Crystals of space group Cmm2, Debye temperature, volume per atom, Young's modulus and formation energy from calculation

This table gives Debye temperature, volume per atom, Young's modulus and formation energy for 14 crystals of space group Cmm2, all values calculated with PET-OMat-S in UPET 0.3.1.

```
crystal       elastic Debye temperature (K)  volume per atom (Å³)  Young's modulus (GPa)  formation energy (eV/atom)
WMoSi2Ge2                               523                 14.49                 331.30                       −0.18
Fe7CoB4                                 648                  8.99                 319.22                       −0.30
W3Mo5                                   400                 15.94                 319.15                        0.00
Co5Ir3                                  404                 12.33                 286.43                        0.04
Nb3W4Mo                                 324                 16.86                 225.87                       −0.02
Co7Cu                                   455                 10.93                 216.46                        0.06
TaNbW2                                  278                 17.13                 193.19                       −0.04
TaNbNiMo3                               334                 15.74                 184.66                       −0.01
Ta5W3                                   241                 17.39                 164.81                       −0.03
Ni3Pd5                                  312                 13.77                 144.92                        0.03
TiTaNbMo3                               286                 16.61                 132.91                       −0.07
Al2Ga2SbAs3                             322                 25.24                  89.96                       −0.32
Mg3Zn2Hg3Se8                            200                 27.45                  47.37                       −0.71
NiCu3Se2S2                              213                 19.74                  38.22                       −0.15
```

The Debye temperature ranges from 200 K for Mg3Zn2Hg3Se8 to 648 K for Fe7CoB4. In most cases the Debye temperature is higher where the Young's modulus is higher. Although the Young's modulus of TaNbW2 is higher than that of Al2Ga2SbAs3 (193.19 GPa against 89.96 GPa), its Debye temperature is lower (278 K against 322 K). W3Mo5 and Co7Cu also depart from the tendency: W3Mo5 has the higher Young's modulus (319.15 GPa against 216.46 GPa), yet its Debye temperature is lower (400 K against 455 K).